The table below lists the maximum atomic spin moment, lattice parameter a and band gap on the k-point mesh of 9 crystals of space group P31m that contain oxygen, calculated with PBE+U in VASP. Zero stands for any gap under 0.1 eV.

```
crystal      max. spin moment of an atom (μB)   a (Å)  gap on the k-point mesh (eV)
Na3V5O14                                 0.00   8.767                          2.42
Rb3V3B2O12                               0.00   8.254                          1.78
Sr5NiSn3O12                              1.69  10.196                          2.01
Ba5NiSn3O12                              1.71  10.599                          1.95
V3In3Ni2O14                              1.77   8.349                          0.32
V3Mn2Tl3O14                              1.90   8.711                          1.25
Rb3Cr5O9                                 3.11   9.025                          1.15
Cs3Cr5O9                                 3.11   9.145                          1.14
V2Mn3In3O14                              4.10   9.520                          0.00
```

Compare the maximum atomic spin moment and band gap on the k-point mesh columns: a larger maximum atomic spin moment tends to go with a smaller band gap on the k-point mesh. Not every pair follows this. For Rb3Cr5O9 and V3In3Ni2O14 the maximum atomic spin moment is 3.11 μB and 1.77 μB, and the band gap on the k-point mesh is 1.15 eV and 0.32 eV, so Rb3Cr5O9 has the larger maximum atomic spin moment but the larger band gap on the k-point mesh.